18 selenium-doped crystals with their distance to the site's neighbours and change in volume per atom, calculated with MACE-MPA-0 in MACE 0.3.16.

| crystal | crystal structure | defect | mean distance to neighbours (Å) | change in volume (%) |
|---|---|---|---|---|
| Cd2HgTe3 | P3m1 | Se-doped, cell of 24 atoms | 2.75 | −1.63 |
| TiO2 | P4_2/mnm | Se-doped, cell of 48 atoms | 2.43 | 5.39 |
| BaAgAs | P6_3/mmc | Se-doped, cell of 24 atoms | 2.83 | 0.67 |
| MgSiO3 | Pnma | Se-doped, cell of 40 atoms | 2.32 | 6.41 |
| Al2PN | R3m | Se-doped, cell of 28 atoms | 2.42 | 1.28 |
| K5Sr2As3 | I4/mmm | Se-doped, cell of 30 atoms | 3.70 | −0.27 |
| Ga4As3P | Amm2 | Se-doped, cell of 32 atoms | 2.60 | 1.04 |
| Ge | P4_32_12 | Se-doped, cell of 48 atoms | 2.65 | 0.14 |
| SiO2 | P1 | Se-doped, cell of 60 atoms | 2.27 | 1.48 |
| ScVO4 | I4_1/amd | Se-doped, cell of 36 atoms | 2.28 | 4.64 |
| Ba2SnS4 | P2_1/c | Se-doped, cell of 28 atoms | 2.57 | 0.73 |
| Ba2SnO4 | I4/mmm | Se-doped, cell of 35 atoms | 2.54 | 6.27 |
| K5AuAs2 | P6_3/mmc | Se-doped, cell of 32 atoms | 2.57 | −0.24 |
| C | diamond | Se-doped, cell of 54 atoms | 1.79 | 4.22 |
| AlGaInSb3 | Pmm2 | Se-doped, cell of 24 atoms | 2.63 | −1.58 |
| Zr2S | CdI2 type | Se-doped, cell of 27 atoms | 2.67 | 0.96 |
| ZnCdHgS3 | Cm | Se-doped, cell of 36 atoms | 2.65 | 0.73 |
| ZnS | zinc blende | Se-doped, cell of 32 atoms | 2.45 | 1.04 |

Se-doped K5Sr2As3 has the largest distance to the site's neighbours (3.70 Å), and Se-doped C has the smallest distance to the site's neighbours (1.79 Å). Where distance to the site's neighbours is larger, change in volume per atom is mostly smaller. Se-doped Zr2S and Se-doped K5AuAs2 go against this. Se-doped Zr2S has the larger distance to the site's neighbours (2.67 Å against 2.57 Å) but a larger change in volume per atom (0.96 % against −0.24 %).